Substitution energy, density of states near the Fermi level, distance to the site's neighbours and change in volume per atom for a set of tungsten-doped crystals

Calculations with PBEsol in Quantum ESPRESSO gave the substitution energy, density of states near the Fermi level, distance to the site's neighbours and change in volume per atom of the 16 tungsten-doped crystals in this table.

| crystal | crystal structure | defect | substitution energy (eV) | DOS within 0.4 eV of the Fermi level (states/eV per atom) | mean distance to neighbours (Å) | change in volume (%) |
|---|---|---|---|---|---|---|
| RuO2 | P4_2/mnm | W-doped, cell of 24 atoms | -2.93 | 0.61 | 1.94 | 1.62 |
| ZrAl3 | I4/mmm | W-doped, cell of 32 atoms | 2.17 | 0.30 | 2.84 | -1.86 |
| TiMoSi4 | F222 | W-doped, cell of 36 atoms | 0.47 | 0.37 | 2.65 | 0.04 |
| V | bcc | W-doped, cell of 32 atoms | -0.17 | 1.55 | 2.59 | 0.66 |
| TaB2 | P6/mmm | W-doped, cell of 24 atoms | 1.74 | 0.31 | 2.41 | -0.53 |
| Hf3C2N | I4/mmm | W-doped, cell of 30 atoms | 3.27 | 0.20 | 2.27 | -1.11 |
| Nb2Cr2CN | P4mm | W-doped, cell of 24 atoms | 1.03 | 0.44 | 2.16 | -0.74 |
| Ti4CN | Cmmm | W-doped, cell of 24 atoms | 0.64 | 0.53 | 2.08 | -0.36 |
| TaNbAl6 | P4/mmm | W-doped, cell of 32 atoms | 1.25 | 0.18 | 2.80 | -0.76 |
| Hf3TiN4 | Pmmm | W-doped, cell of 32 atoms | 3.54 | 0.34 | 2.22 | -0.96 |
| HfTa2NbN4 | P-6m2 | W-doped, cell of 32 atoms | 3.06 | 0.24 | 2.20 | -0.82 |
| Zr3Ti2Si3 | P6_3/mcm | W-doped, cell of 32 atoms | 0.63 | 0.57 | 2.67 | -0.47 |
| ZrTiN2 | P-6m2 | W-doped, cell of 36 atoms | 2.74 | 0.33 | 2.16 | -1.07 |
| TaVC2 | R-3m | W-doped, cell of 28 atoms | 1.50 | 0.43 | 2.17 | -0.51 |
| NbCrN | P4/nmm | W-doped, cell of 24 atoms | 1.78 | 0.40 | 2.14 | -0.57 |
| ZrTiTaN3 | P3m1 | W-doped, cell of 24 atoms | 1.91 | 0.37 | 2.19 | -0.26 |

The substitution energy ranges from -2.93 eV for W-doped RuO2 to 3.54 eV for W-doped Hf3TiN4. As a tendency, the substitution energy is lower where the change in volume per atom is larger. W-doped ZrTiTaN3 breaks this tendency: its change in volume per atom is larger than that of W-doped Nb2Cr2CN (-0.26 % against -0.74 %), yet its substitution energy is higher (1.91 eV against 1.03 eV). The 3 crystals that contain hafnium have a mean substitution energy of 3.29 eV, the others one of 0.98 eV.

The defects are neutral, and their energies are for atoms exchanged with the pure elements.